## Density, formation energy, band gap and volume per atom of crystals of three elements

Below are the density, formation energy, band gap and volume per atom of 8 crystals of three elements, all computed with PBE+D3(BJ) using GPAW.

```
crystal     structure  density (g/cm³)  formation energy (eV/atom)  band gap (eV)  volume per atom (Å³)
ScB5P6           Amm2              2.5                        0.19           0.00                  15.5
As4Se3S3           Cm              4.8                       -0.17           0.75                  21.7
Ge2Se3S         P-3m1              5.3                       -0.21           0.00                  21.5
ScVTe10          Amm2              6.2                       -0.29           0.00                  30.7
Mg2PI             R3m              3.0                       -0.70           1.17                  29.0
Hf3Ti2Te10      P-3m1              7.8                       -0.77           0.00                  27.0
TaNb3S8          P3m1              5.4                       -1.19           0.00                  18.3
NbWO4              Cm              7.9                       -2.09           0.00                  11.9
```

The highest density belongs to NbWO4 at 7.9 g/cm³, the lowest density to ScB5P6 at 2.5 g/cm³. In most cases, a crystal with a higher formation energy has a lower density. One exception is Ge2Se3S compared with Mg2PI: a higher formation energy (-0.21 eV/atom against -0.70 eV/atom), but a higher density (5.3 g/cm³ against 3.0 g/cm³).